Calculations with SevenNet-0 in SevenNet gave the change in volume per atom and distance to the site's neighbours of the 6 point defects in crystals that contain arsenic shown below.

```
crystal       crystal structure                                                             defect  change in volume (%)  mean distance to neighbours (Å)
Al4Sb3As                    R3m  S-doped, +3% biaxial strain in the (0001) plane, cell of 32 atoms                  -1.8                            2.426
Al2In5Sb2As5                R3m                                                           16.7% Si                  -0.3                            2.572
AlAs                zinc blende                                         Se-doped, cell of 32 atoms                  -0.2                            2.515
Ga3SbAsP                   P3m1                                         Te-doped, cell of 24 atoms                   0.5                            2.713
Mo2As3P                      Cm                                         Sn-doped, cell of 36 atoms                   1.4                            2.777
Ga4SbAs3                   P3m1                                         In-doped, cell of 32 atoms                   1.6                            2.678
```

- The largest distance to the site's neighbours in the table belongs to Sn-doped Mo2As3P (2.777 Å), the smallest to S-doped Al4Sb3As (2.426 Å).
- Crystals with a larger change in volume per atom tend to have a larger distance to the site's neighbours as well.
- An exception is Se-doped AlAs. With a larger change in volume per atom than Al2In5Sb2As5 with 16.7% Si (-0.2 % and -0.3 %), it has the smaller distance to the site's neighbours (2.515 Å and 2.572 Å).
- Crystals that contain aluminium, 3 in number, show a mean distance to the site's neighbours of 2.504 Å, while the others show 2.723 Å.